The data cover 11 films with (010) faces that contain oxygen. For each one the table gives the electron affinity, ionisation energy and minimum direct gap. We calculated them with HSE06@PBE, using GPAW. The structures used here come from an earlier relaxation with PBEsol.

| crystal | crystal structure | film | electron affinity (eV) | ionisation energy (eV) | minimum direct gap (eV) |
|---|---|---|---|---|---|
| Li2TaNbO6(010) | Amm2 | 6.6 Å | 3.1 | 9.03 | 5.974 |
| HfSnO4(010) | P2_1/m | 3.5 Å | 4.5 | 9.01 | 4.545 |
| TaAlO4(010) | Pbcn | 11.3 Å | 3.0 | 8.33 | 5.428 |
| YNbO4(010) | C2/c | 10.9 Å | 2.9 | 8.31 | 5.489 |
| AlAsN2O(010) | Cc | 8.7 Å | 3.7 | 7.29 | 3.575 |
| Li3AlGa2O6(010) | C2/m | 13.0 Å | 2.6 | 7.07 | 4.434 |
| GaBSO2(010) | Ima2 | 18.0 Å | 4.7 | 6.96 | 2.245 |
| Mg4ZnO5(010) | Immm | 8.4 Å | 1.8 | 6.33 | 4.496 |
| LiLa2TaO6(010) | P2_1/c | 5.8 Å | 1.5 | 6.25 | 4.851 |
| Mg3ZnO4(010) | C2/m | 4.5 Å | 3.3 | 5.63 | 2.333 |
| Li2PdO2(010) | Immm | 7.6 Å | 2.4 | 5.33 | 3.298 |

The ionisation energy is highest for Li2TaNbO6(010) and lowest for Li2PdO2(010). The values are 9.03 eV and 5.33 eV. As a rule of thumb, a larger minimum direct gap comes with a higher ionisation energy in this table. Some crystals do not follow it. Compare LiLa2TaO6(010) and AlAsN2O(010). LiLa2TaO6(010) has the larger minimum direct gap, 4.851 eV against 3.575 eV. But its ionisation energy is lower, 6.25 eV against 7.29 eV. Likewise, YNbO4(010) has a larger minimum direct gap than HfSnO4(010), 5.489 eV against 4.545 eV, but a lower ionisation energy, 8.31 eV against 9.01 eV. HfSnO4(010) and Mg4ZnO5(010) have nearly the same minimum direct gap (4.545 eV and 4.496 eV). Their ionisation energy differs clearly: 9.01 eV against 6.33 eV.